Calculated work function and density of states near the Fermi level of films with (100) faces that contain aluminium

Listed here are 17 films with (100) faces that contain aluminium together with their work function and density of states near the Fermi level, as calculated in SIESTA 5.4.2 at the PBE level. These calculations start from structures that had already been relaxed with PBEsol.

```
crystal,crystal structure,film,work function (eV),DOS within 0.2 eV of the Fermi level (states/eV per atom)
Al6In(100),C2/m,14.2 Å,3.8,0.44
V2Al5(100),P4/mbm,9.0 Å,3.9,0.93
Ti2Al7Cu9(100),–,"9 Å, Ti at the surface",3.3,0.52
Al4Ni3Pt(100),Cmmm,14.6 Å,4.1,0.44
Al6Co2RhRu3(100),P2/m,12.4 Å,4.6,0.71
TiAl2(100),Cmmm,7.8 Å,3.9,0.74
Al3Co2(100),C2/m,3.7 Å,3.7,0.61
Sc2AlIn3N6(100),–,"10 Å, Al at the surface",5.0,0.21
Nb2Al3Ga3(100),–,"8 Å, Ga at the surface",4.1,0.65
Ta2AlGa4In(100),–,"8 Å, In at the surface",4.2,0.54
Al4CuPt(100),I422,12.2 Å,4.1,0.40
NbAl3(100),I4/mmm,5.7 Å,4.1,0.66
ZrAl3(100),I4/mmm,6.0 Å,4.0,0.69
Al7Ni2Cu9(100),–,"9 Å, Ni at the surface",4.2,0.51
Al4CuRu(100),P2_1/m,4.1 Å,4.2,0.75
Ta2AlGa4Tl(100),–,"8 Å, Tl at the surface",4.1,0.57
SrAl4(100),I4/mmm,8.8 Å,3.4,0.43
```

Within this set, the work function and the density of states near the Fermi level vary largely independently of each other.